Elastic constant C44 and lattice parameter a of crystals of the Cu3Au type

Below are 9 crystals of the Cu3Au type with their elastic constant C44 and lattice parameter a. I computed every value in the unnamed code at the PBEsol level.

| crystal | C44 (GPa) | a (Å) |
|---|---|---|
| ZnFe3 | 132 | 3.5758 |
| Co3Pt | 165 | 3.6086 |
| MnZn3 | 83 | 3.7282 |
| VRu3 | 200 | 3.7576 |
| NiPt3 | 121 | 3.8246 |
| Al3Rh | 53 | 3.8424 |
| MnPd3 | 102 | 3.8543 |
| AlMo3 | 80 | 3.9275 |
| LiIn3 | 12 | 4.4806 |

The elastic constant C44 ranges from 12 GPa for LiIn3 up to 200 GPa for VRu3. I see a tendency for crystals with a higher elastic constant C44 to have a smaller lattice parameter a, with some exceptions. This does not hold for VRu3 and ZnFe3: VRu3 has the higher elastic constant C44 of the two, 200 GPa against 132 GPa, and still the larger lattice parameter a, 3.7576 Å against 3.5758 Å.